# Table of crystals that contain vanadium with maximum atomic spin moment, degree of spin polarisation near the Fermi level and formation energy

We calculate maximum atomic spin moment, degree of spin polarisation near the Fermi level and formation energy for 8 crystals that contain vanadium with PBE, running CP2K, and list the results below.

```
crystal             max. spin moment of an atom (μB)  degree of spin polarisation (%)  formation energy (eV/atom)
VSi4SnC4 (P3m1)                                2.402                                2                        0.31
V3InN4 (Pm-3m)                                 1.451                               67                       −0.40
Sc3V3Tl2C2 (P-4m2)                             1.450                                5                       −0.29
HfVGa4 (Pmmm)                                  1.183                               11                       −0.16
Rb4VS4 (P-43m)                                 1.108                              100                       −1.08
ZrVPb2S6 (P-3m1)                               0.961                               50                       −0.77
NaLaVO4 (I4mm)                                 0.874                               89                       −2.61
Ba2ZrVS6 (P-3m1)                               0.782                               61                       −1.58
```

The table shows the formation energy mostly running against the degree of spin polarisation near the Fermi level: higher degree of spin polarisation near the Fermi level, lower formation energy. Compare V3InN4 with ZrVPb2S6: the degree of spin polarisation near the Fermi level of V3InN4 is higher (67 % against 50 %), and still its formation energy is higher, at −0.40 eV/atom against −0.77 eV/atom. We split the table: 3 crystals contain sulfur and average 70 % for the degree of spin polarisation near the Fermi level, the remaining ones 35 %.